**Calculated density of states near the Fermi level, mean nearest-neighbour distance and work function for films that contain silicon**

The table lists the density of states near the Fermi level, mean nearest-neighbour distance and work function of 10 films that contain silicon, all calculated with PBEsol in GPAW.

```
crystal,crystal structure,film,DOS within 0.2 eV of the Fermi level (states/eV per atom),mean nearest-neighbour distance (Å),work function (eV)
NiPtSiGe(100),Pmn2_1,3.6 Å,0.6,2.37,4.9
NiSi2P3(010),Imm2,11.1 Å,0.4,2.24,5.5
CaAlSi(11-20),P-6m2,6.3 Å,0.6,2.66,4.1
TiNbSi2Ge2(110),F222,8.5 Å,0.6,2.54,4.2
TiSi2(100),Fddd,5.9 Å,0.7,2.48,4.0
Pt2SiGe(100),Pmn2_1,7.2 Å,0.4,2.41,4.8
Ta2NbSi2Ge4(001),C222,6.7 Å,1.0,2.63,4.3
CoSi2(111),–,"9 Å, Si at the surface",0.7,2.29,5.2
Ni2Pd2Si3Ge(010),–,"11 Å, Ge at the surface",0.4,2.36,4.7
Zr2Si(101),I4/mcm,8.2 Å,0.9,2.71,3.4
```

On the whole, the work function is smaller where the mean nearest-neighbour distance is larger. A departure from this is found for Ta2NbSi2Ge4(001) and TiSi2(100). Although the mean nearest-neighbour distance of Ta2NbSi2Ge4(001) is larger (2.63 Å versus 2.48 Å), its work function is larger (4.3 eV versus 4.0 eV). A mean work function of 5.0 eV is found for the 3 crystals that contain nickel, and of 4.3 eV for the rest. Of the crystals in the table, NiSi2P3(010) has the largest work function, at 5.5 eV, and Zr2Si(101) the smallest, at 3.4 eV.